The lattice parameter c and mean nearest-neighbour distance reported here for 8 crystals of space group R3 that contain oxygen are calculated values. I obtained them with vdW-DF-cx, as implemented in SIESTA 5.4.2, and list them in the table.

```
crystal       c (Å)  mean nearest-neighbour distance (Å)
NaLiTaNbO6  13.7696                               1.9808
TiGa3O6     13.6181                               1.9615
TiIn3O6     14.2613                               2.0606
Al2GaInO6   13.4306                               1.9351
Li2BiSbO6   14.3272                               2.0724
TiAl3O6     13.2403                               1.8886
Li2HfWO6    13.8085                               1.9588
MgCdGeSnO6  13.8703                               1.9993
```

Of the crystals in the table, Li2BiSbO6 has the largest mean nearest-neighbour distance, 2.0724 Å, and TiAl3O6 has the smallest, 1.8886 Å. As a rule, though not without exception, a crystal with a larger lattice parameter c also has a larger mean nearest-neighbour distance here. The trend breaks down for Li2HfWO6 relative to NaLiTaNbO6. Its lattice parameter c is larger, at 13.8085 Å against 13.7696 Å, but its mean nearest-neighbour distance is smaller, at 1.9588 Å against 1.9808 Å. Along TiAl3O6 1.8886 Å, TiGa3O6 1.9615 Å, TiIn3O6 2.0606 Å, where one element descends its group, each step brings a rise in the mean nearest-neighbour distance.

The present results do not establish that every crystal considered here can be synthesized. Some of them are known only from calculations.